For 10 crystals that contain lithium, the band gap and maximum atomic spin moment were calculated with HSE06, using VASP 6.6.1, and are collected in the table that follows. The crystal structures used here had previously been relaxed with r2SCAN. The mean atomic mass is given for reference. It is determined by the formula rather than by the calculations.

```
crystal      structure  band gap (eV)  max. spin moment of an atom (μB)  mean atomic mass (u)
LiHf2FeO6         Amm2            2.6                             4.139                    52
KLiMnCl6          P312            2.4                             3.305                    35
Li3Fe3PtO8        R-3m            2.4                             4.199                    34
Li3Fe3PdO8        R-3m            2.6                             4.197                    28
Li2Mn3GaO8        R-3m            0.0                             2.642                    27
Li3Fe3NiO8        R-3m            2.0                             4.188                    25
LiV2O5            Pmmn            1.0                             0.615                    24
Li7Mn4RhO12         C2            2.1                             3.705                    23
Li7Mn4CoO12         C2            2.3                             3.709                    22
Li2MnN2          P-3m1            2.0                             3.143                    19
```

A larger band gap is generally accompanied by a larger maximum atomic spin moment in this table. Consider, as a counterexample, KLiMnCl6 and Li3Fe3NiO8. The band gap is 2.4 eV for KLiMnCl6 and 2.0 eV for Li3Fe3NiO8, whereas the maximum atomic spin moment is 3.305 μB and 4.188 μB, so the maximum atomic spin moment of KLiMnCl6 is smaller despite its larger band gap. Averaged over the 4 crystals that contain iron, the maximum atomic spin moment is 4.181 μB. For the remaining crystals the mean is 2.853 μB. The maximum atomic spin moment increases steadily along Li3Fe3NiO8 4.188 μB, Li3Fe3PdO8 4.197 μB, Li3Fe3PtO8 4.199 μB, where one element is replaced by the next one down its group.